Crystals that contain zinc and their band gaps

The table below lists the band gaps of 8 crystals that contain zinc, calculated with r2SCAN in VASP. With PBE, the crystal structures had been relaxed prior to the calculations reported here. The column of mean atomic mass derives from the chemical formula rather than from the calculations.

\begin{tabular}{lrrr}
\hline
crystal & structure & band gap (eV) & mean atomic mass (u) \\
\hline
ZnPt3 & Cu3Au type & 0.00 & 162.7 \\
Zn2AlPt3 & P4/mmm & 0.00 & 123.8 \\
LaZnAg & P-6m2 & 0.00 & 104.1 \\
Zn5TeSe4 & I-4m2 & 1.44 & 77.0 \\
Zn2CdS3 & I-4m2 & 2.03 & 56.6 \\
Zn3Ge3P4F4 & Imm2 & 0.00 & 43.9 \\
Zn3GaInO6 & R3m & 1.39 & 43.3 \\
K2ZrZnO4 & F-43m & 2.32 & 37.3 \\
\hline
\end{tabular}

Across the table, mean atomic mass and band gap tend to move in opposite directions: where the mean atomic mass is higher, the band gap is mostly smaller. Compared with Zn3Ge3P4F4, Zn5TeSe4 has the higher mean atomic mass (77.0 u against 43.9 u), but its band gap, 1.44 eV, is larger than the 0.00 eV of Zn3Ge3P4F4. Likewise, the pair of Zn2CdS3 and Zn3GaInO6 does not follow the pattern, since Zn2CdS3 has the higher mean atomic mass (56.6 u against 43.3 u) while its band gap (2.03 eV) is larger than that of Zn3GaInO6 (1.39 eV). With almost equal mean atomic mass, 43.9 u for Zn3Ge3P4F4 and 43.3 u for Zn3GaInO6, the two differ clearly in band gap: 0.00 eV against 1.39 eV.